### Results for crystals of space group R3: elastic constant C11, Debye temperature and static permittivity

The table lists elastic constant C11, Debye temperature and static permittivity for 8 crystals of space group R3, calculated with PBEsol in VASP 6.6.1.

```
crystal    C11 (GPa)  elastic Debye temperature (K)  static relative permittivity
ScAlGa2S6        146                            365                         24.39
Li2NbBiO6        163                            327                         20.29
Mg2SiGeO6        396                            794                         10.13
KHgAs3O6          40                            170                         12.92
Al3BiO6          359                            598                         21.13
YGa2InO6         302                            481                         16.25
ZnCdGe2O6        322                            428                         15.08
MgCdSn2O6        277                            447                         11.59
```

Crystals with a higher elastic constant C11 tend to have a higher Debye temperature as well. Compared with ScAlGa2S6, Li2NbBiO6 has a higher elastic constant C11 (163 GPa against 146 GPa) but a lower Debye temperature (327 K against 365 K), contrary to the tendency. Of all entries, Mg2SiGeO6 shows the highest Debye temperature (794 K) and KHgAs3O6 the lowest (170 K).